## Computed effective electron mass and minimum direct gap for crystals of three elements

For 11 crystals of three elements, the effective electron mass and minimum direct gap were computed with PBEsol in FLEUR, and the results appear in the table. The structures used here had first been relaxed with rev-vdW-DF2. The average atomic mass came from the formula alone, not from the calculations.

| crystal | electron mass (mₑ) | mean atomic mass (u) | minimum direct gap (eV) |
|---|---|---|---|
| Sn2PF (Pmn2_1) | 0.208 | 72 | 0.89 |
| MgGeO2 (P4/nmm) | 0.436 | 32 | 0.95 |
| Ge2SeS (P2_1/m) | 0.245 | 64 | 1.02 |
| Mo2TeSe3 (P3m1) | 0.552 | 93 | 1.06 |
| BaSnO2 (P4mm) | 0.413 | 72 | 1.18 |
| WMoSe4 (P-3m1) | 0.562 | 99 | 1.27 |
| SrSnO2 (P4mm) | 0.380 | 60 | 1.28 |
| MgPbO2 (P4/nmm) | 0.380 | 66 | 1.75 |
| SnPbCl4 (C2/m) | 0.775 | 78 | 2.65 |
| B2CS (P3m1) | 0.963 | 16 | 3.66 |
| BaSnCl4 (R-3m) | 0.761 | 66 | 3.76 |

Crystals with a larger minimum direct gap mostly had a larger effective electron mass as well. Not every pair followed this tendency. MgPbO2 had the larger minimum direct gap (1.75 eV against 1.06 eV for Mo2TeSe3), yet its effective electron mass was smaller: 0.380 mₑ against 0.552 mₑ. The largest effective electron mass belonged to B2CS (0.963 mₑ), the smallest to Sn2PF (0.208 mₑ).